Mean nearest-neighbour distance and density calculated for crystals of three elements

For 9 crystals of three elements, the mean nearest-neighbour distance and density were obtained from r2SCAN calculations in the unnamed plane-wave code and are collected in the following table.

| crystal | structure | mean nearest-neighbour distance (Å) | density (g/cm³) |
|---|---|---|---|
| TiSnO4 | P2_12_12_1 | 1.95 | 5.442 |
| Li2PdO2 | Immm | 1.95 | 4.909 |
| InPS4 | I-4 | 2.12 | 3.040 |
| Zr3TiO8 | P4/mmm | 2.17 | 5.891 |
| GeSn2C | R3m | 2.33 | 6.045 |
| ZnPbS2 | P-4m2 | 2.49 | 5.289 |
| Zr2AsN | P4/mmm | 2.54 | 6.831 |
| LuNiSb | half-Heusler | 2.70 | 9.789 |
| Pb2Se3S | R-3m | 2.77 | 6.539 |

In most cases, the density is higher where the mean nearest-neighbour distance is larger. An exception is found for ZnPbS2 and Zr3TiO8. The mean nearest-neighbour distance of ZnPbS2 is larger (2.49 Å against 2.17 Å), yet its density is lower (5.289 g/cm³ against 5.891 g/cm³).